Calculated volume per atom, density and minimum direct gap for crystals that contain carbon

The values in the table are computed ones: the volume per atom, density and minimum direct gap of 17 crystals that contain carbon, from r2SCAN+rVV10 runs in VASP. The mean atomic mass is included for reference and is simply worked out from the formula of each crystal.

```
crystal     structure  volume per atom (Å³)  mean atomic mass (u)  density (g/cm³)  minimum direct gap (eV)
CO              P2_13                 19.20                    14             1.21                      6.3
SiC2N4          Pn-3m                 20.90                    15             1.23                      4.8
H2C4SN         P2_1/c                 11.24                    12             1.77                      3.0
ZnH6C2         P2_1/c                  9.04                    11             1.95                      4.8
NaCNO             R3m                 13.38                    16             2.02                      5.1
NaCNO              Cm                 13.24                    16             2.04                      5.2
Sc2CCl2         P-3m1                 18.08                    35             3.18                      1.4
Se2C             Pbcn                 29.15                    57             3.23                      2.3
Te2C             Pa-3                 35.49                    89             4.17                      1.5
CdHgC2S6          R-3                 20.17                    53             4.36                      1.3
NaAuC2N2          R-3                 16.64                    45             4.52                      1.5
VGaC2          P6_3mc                 11.89                    36             5.05                      1.1
GeC3             Imm2                  8.73                    27             5.17                      0.9
GeSnC2          P-6m2                 17.13                    54             5.22                      1.6
ZrC       zinc blende                 16.40                    52             5.23                      0.8
VBiC2          P6_3mc                 17.23                    71             6.84                      0.8
TaGaC2            R3m                 13.41                    69             8.50                      1.8
```

Sorted from the highest density to the lowest density, the list starts with TaGaC2 at 8.50 g/cm³ and ends with CO at 1.21 g/cm³. If you compare two crystals from the table, the one with the higher density usually has the smaller minimum direct gap. The tendency does not hold for TaGaC2 and CdHgC2S6. The density of TaGaC2 is higher, 8.50 g/cm³ compared with 4.36 g/cm³, but its minimum direct gap, 1.8 eV, is larger than that of CdHgC2S6, 1.3 eV. The 3 crystals that contain oxygen have a mean density of 1.76 g/cm³, the others one of 4.32 g/cm³.